Computed basal-plane lattice thermal conductivity at 300 K and density for crystals that contain gallium

Below are 16 crystals that contain gallium. Their basal-plane lattice thermal conductivity at 300 K and density were calculated with r2SCAN. The program was the unnamed code.

\begin{tabular}{lrr}
\hline
crystal & basal-plane lattice thermal conductivity at 300 K (W/(m K)) & density (g/cm³) \\
\hline
Al3Ga2P5 (I-4m2) & 49.8 & 3.0 \\
Al2GaInP4 (P-4m2) & 38.2 & 3.5 \\
Al5GaAs6 (P3m1) & 60.2 & 4.0 \\
AlGaIn2P4 (P-4m2) & 43.2 & 4.1 \\
AlGa4As2P3 (R3m) & 37.4 & 4.3 \\
Ga2Se3 (I4\_1md) & 2.9 & 4.4 \\
GaAlAs2 (I-42d) & 39.2 & 4.5 \\
Ga5As3P2 (R3m) & 37.1 & 4.9 \\
Al4GaN5 (R-3m) & 26.5 & 4.9 \\
Ga5Sb3P2 (R3m) & 19.9 & 5.1 \\
Ga2InSb2P (P3m1) & 9.3 & 5.2 \\
Ga2BSbAs2 (P3m1) & 45.2 & 5.5 \\
GaIn2SbAs2 (P3m1) & 10.2 & 5.5 \\
Ga6AsN5 (P31m) & 50.4 & 6.1 \\
GaN (R3m) & 176.9 & 6.1 \\
Ga3Os (P4\_2/mnm) & 7.2 & 9.3 \\
\hline
\end{tabular}

The basal-plane lattice thermal conductivity at 300 K ranges from 2.9 W/(m K) for Ga2Se3 to 176.9 W/(m K) for GaN. Compare the density with the basal-plane lattice thermal conductivity at 300 K. No clear pattern appears.